The minimum optical phonon frequency, mean nearest-neighbour distance and density shown below were computed for 7 crystals of space group P6_3/mmc using r2SCAN+D3(BJ)-ATM in the unnamed plane-wave code.

| crystal | min. optical phonon at Γ (cm⁻¹) | mean nearest-neighbour distance (Å) | density (g/cm³) |
|---|---|---|---|
| MoS2 | 29 | 2.4022 | 4.88 |
| InS | 20 | 2.5219 | 4.58 |
| InTe | 15 | 2.8151 | 5.54 |
| LaGaAu | 64 | 2.8619 | 9.57 |
| AlCuS2 | 23 | 2.1954 | 3.51 |
| YCuO2 | 37 | 1.9230 | 5.04 |
| InSe | 16 | 2.6449 | 5.39 |

Among these crystals, LaGaAu has the highest density, at 9.57 g/cm³, while AlCuS2 has the lowest, at 3.51 g/cm³. In most cases, a crystal with a larger mean nearest-neighbour distance than another also has a higher density. An example of an exception is provided by InS and YCuO2. The mean nearest-neighbour distance is larger for InS (2.5219 Å) than for YCuO2 (1.9230 Å), but the density is lower for InS, at 4.58 g/cm³ against 5.04 g/cm³. The mean density is 4.32 g/cm³ among the 3 crystals that contain sulfur and 6.38 g/cm³ among the remaining ones. In the sequence InS 4.58 g/cm³, InSe 5.39 g/cm³, InTe 5.54 g/cm³, where only one element changes down a group, each step brings an increase in density.